Computed maximum gap near the Fermi level and maximum atomic spin moment across hydrogen interstitials

Calculated with PBEsol in Quantum ESPRESSO 7.5, the maximum gap near the Fermi level and maximum atomic spin moment of 7 hydrogen interstitials are collected in the table below. The crystal structures were relaxed beforehand with PBE.

| crystal | crystal structure | defect | max. gap near the Fermi level (eV) | max. spin moment of an atom (μB) |
|---|---|---|---|---|
| SiO2 | P4_12_12 | H interstitial, cell of 25 atoms | 3.5 | 0.8 |
| BaLiGaF6 | P312 | H interstitial, cell of 28 atoms | 3.0 | 0.7 |
| Mg2PbS3O12 | P6_3/m | H interstitial, cell of 37 atoms | 2.9 | 0.7 |
| Al2O3 | R-3c | H interstitial, cell of 41 atoms | 2.6 | 0.5 |
| NaH | I4/mmm | H interstitial, +1% biaxial strain in the (001) plane, cell of 33 atoms | 2.5 | 0.0 |
| AlN | wurtzite | H interstitial, cell of 37 atoms | 2.1 | 0.4 |
| CaS | I4/mmm | H interstitial, −1.5% biaxial strain in the (001) plane, cell of 33 atoms | 0.9 | 0.4 |

The maximum atomic spin moment and the maximum gap near the Fermi level mostly rise together across the table. Compare the H interstitial in CaS with the H interstitial in NaH: the maximum atomic spin moment is 0.4 μB against 0.0 μB, while the maximum gap near the Fermi level is 0.9 eV against 2.5 eV, so the H interstitial in CaS has the smaller maximum gap near the Fermi level despite the larger maximum atomic spin moment. For the rest of the table the mean maximum atomic spin moment is 0.4 μB, compared with 0.7 μB for the 3 crystals that contain oxygen.